**Computed band gap, effective electron mass and effective hole mass in crystals that contain cadmium**

The table below lists the band gap, effective electron mass and effective hole mass of 19 crystals that contain cadmium, which I calculated with optB88-vdW in CP2K 2026.2. I took the mean atomic mass directly from the formula, as it did not come out of the calculations.

| crystal | mean atomic mass (u) | band gap (eV) | electron mass (mₑ) | hole mass (mₑ) |
|---|---|---|---|---|
| Ca2CdSnF8 (P4mm) | 38.6 | 2.510 | 0.789 | 4.9 |
| CdSnO2 (P4/nmm) | 65.8 | 1.049 | 0.498 | 0.9 |
| Ca2CdSnCl8 (P4mm) | 49.6 | 1.839 | 0.463 | 2.9 |
| CdF2 (fluorite) | 50.1 | 2.930 | 0.379 | 2.7 |
| CdGe2Br6 (P-3m1) | 81.9 | 2.200 | 0.343 | 1.7 |
| CdH2O2 (P-3m1) | 29.3 | 1.629 | 0.311 | 1.2 |
| CsLuCdS3 (Cmcm) | 86.1 | 2.553 | 0.297 | 0.6 |
| CsCdCl3 (cubic perovskite) | 70.3 | 1.680 | 0.239 | 0.6 |
| Cd3PbS4 (R3m) | 84.1 | 1.176 | 0.233 | 1.0 |
| CsLuCdSe3 (Cmcm) | 109.5 | 2.006 | 0.221 | 0.5 |
| Y2CdS4 (spinel) | 59.8 | 1.111 | 0.220 | 0.5 |
| Al2CdS4 (spinel) | 42.1 | 2.450 | 0.170 | 0.7 |
| Zn3CdSeS3 (P3m1) | 60.5 | 1.162 | 0.123 | 0.3 |
| Zn2Cd2SeS3 (Cm) | 66.3 | 0.886 | 0.113 | 0.3 |
| Na2Cd3Se4 (P-43m) | 77.7 | 0.798 | 0.104 | 0.3 |
| CdS (zinc blende) | 72.2 | 0.884 | 0.102 | 0.3 |
| ZnCd3SeS3 (Cm) | 72.2 | 0.825 | 0.101 | 0.3 |
| In2CdS4 (spinel) | 67.2 | 0.857 | 0.093 | 1.0 |
| Zn3Cd3Se5S (P3m1) | 80.0 | 0.578 | 0.070 | 0.2 |

Ca2CdSnF8 had the largest effective electron mass in the table (0.789 mₑ), and Zn3Cd3Se5S had the smallest effective electron mass (0.070 mₑ). Crystals with a larger effective electron mass mostly had a larger effective hole mass as well. This did not hold for CsLuCdSe3 compared with In2CdS4. With a larger effective electron mass of 0.221 mₑ against 0.093 mₑ, CsLuCdSe3 still had a smaller effective hole mass, 0.5 mₑ against 1.0 mₑ. For the 3 crystals that contain tin, the effective electron mass averaged 0.583 mₑ, compared with 0.195 mₑ for the remaining ones.